For 7 films that contain zirconium, we calculated mean nearest-neighbour distance, minimum direct gap and ionisation energy with r2SCAN+D3(BJ) as implemented in the unnamed plane-wave code, and the results are collected below.

| crystal | crystal structure | film | mean nearest-neighbour distance (Å) | minimum direct gap (eV) | ionisation energy (eV) |
|---|---|---|---|---|---|
| ScZrTaO6(100) | P4_2nm | 9.6 Å | 1.9544 | 4.1 | 8.0 |
| Zr5S2O8(101) | – | 15 Å, S at the surface | 2.1642 | 2.6 | 7.4 |
| ZrO2(101) | P4_2/nmc | 8.8 Å | 2.0693 | 4.4 | 7.1 |
| ZrTiO4(100) | Pmma | 7.8 Å | 1.9223 | 3.3 | 6.9 |
| Zr5Se2O8(101) | – | 15 Å, Se at the surface | 2.1830 | 1.6 | 6.3 |
| ZrSO(100) | P4/nmm | 19.9 Å | 2.3317 | 1.4 | 6.1 |
| ZrHfO4(100) | Pmmn | 5.4 Å | 2.0653 | 3.1 | 4.9 |

If you compare crystals two at a time, the one with the larger minimum direct gap mostly has the smaller mean nearest-neighbour distance. Look at ZrO2(101) and ZrTiO4(100) to see that the rule is not strict: ZrO2(101) has a larger minimum direct gap (4.4 eV against 3.3 eV), but a larger mean nearest-neighbour distance (2.0693 Å against 1.9223 Å).